# Results for crystals of space group Imm2 that contain tellurium: density and mean nearest-neighbour distance

The table lists the density and mean nearest-neighbour distance of 8 crystals of space group Imm2 that contain tellurium, calculated with SevenNet-0 in SevenNet 0.13.0. The mean atomic mass requires no calculation, as the formula determines it.

```
crystal      density (g/cm³)  mean nearest-neighbour distance (Å)  mean atomic mass (u)
Mg3Te2Se                3.57                                 2.67                  67.8
Cu2SiTe3                5.62                                 2.56                  89.7
Li2SnTe3                4.37                                 2.74                  85.9
ZnCd2TeSe2              5.36                                 2.64                  96.0
Mg6Zn2Te7Se             4.96                                 2.73                  78.0
ZnCd2TeS2               4.91                                 2.54                  80.3
Cd2SnTe2Se              6.62                                 2.95                 113.0
MgHg2Te2S               6.11                                 2.71                 118.8
```

A higher mean atomic mass mostly goes with a higher density. Compared with Mg6Zn2Te7Se, Li2SnTe3 has a higher mean atomic mass, 85.9 u against 78.0 u, and nevertheless a lower density, 4.37 g/cm³ against 4.96 g/cm³. The lower density of Li2SnTe3 relative to Mg6Zn2Te7Se arises from its larger volume per atom, 32.6 Å³ compared with 26.2 Å³. This outweighs its higher mean atomic mass. Cd2SnTe2Se has the highest density in the table at 6.62 g/cm³, while Mg3Te2Se has the lowest at 3.57 g/cm³.